### A comparison of crystals that contain niobium by volume per atom, density and Debye temperature

In the table I have put together the volume per atom, density and Debye temperature of 8 crystals that contain niobium. I calculated every value myself in SIESTA at the revPBE level.

| crystal | volume per atom (Å³) | density (g/cm³) | elastic Debye temperature (K) |
|---|---|---|---|
| TaNb (CsCl type) | 18.47 | 12.3 | 254.58 |
| TaNb (Cmmm) | 18.50 | 12.3 | 255.29 |
| NbW (Cmmm) | 17.18 | 13.4 | 308.06 |
| NbIr3 (Cu3Au type) | 15.21 | 18.3 | 438.28 |
| NbSF2 (P4/mmm) | 20.10 | 3.4 | 443.64 |
| NbRh3 (Cu3Au type) | 14.95 | 11.2 | 480.32 |
| NbC (rock salt) | 11.40 | 7.6 | 747.74 |
| TiNbC2 (P4/mmm) | 10.92 | 6.3 | 846.55 |

As far as I can see, the volume per atom tends to be smaller where the Debye temperature is higher, with some exceptions. For NbSF2 and TaNb (CsCl type), the relation is reversed. The Debye temperature of NbSF2 is higher (443.64 K against 254.58 K), but its volume per atom is larger (20.10 Å³ against 18.47 Å³).